## Computed elastic constant C11 and elastic constant C44 for a set of crystals of two elements

Calculations with r2SCAN in VASP 6.6.1 provided the elastic constant C11 and elastic constant C44 of 8 crystals of two elements, which are presented in the following table.

```
crystal,structure,C11 (GPa),C44 (GPa)
NbIr3,Cu3Au type,560.72,263
NbW,CsCl type,380.65,57
Ni3Si,Cu3Au type,346.73,148
Cd2C,antifluorite,193.59,25
TiPt,CsCl type,169.31,49
AuSi,NiAs type,149.64,9
GaSi,zinc blende,64.54,9
Ba3N,P6_3/mcm,21.95,1
```

- The elastic constant C44 ranges from 1 GPa for Ba3N to 263 GPa for NbIr3.
- On the whole, a higher elastic constant C11 is accompanied by a higher elastic constant C44.
- NbW and Ni3Si go against this tendency. NbW has the higher elastic constant C11 of the two (380.65 GPa against 346.73 GPa). Yet its elastic constant C44 is lower: 57 GPa against 148 GPa.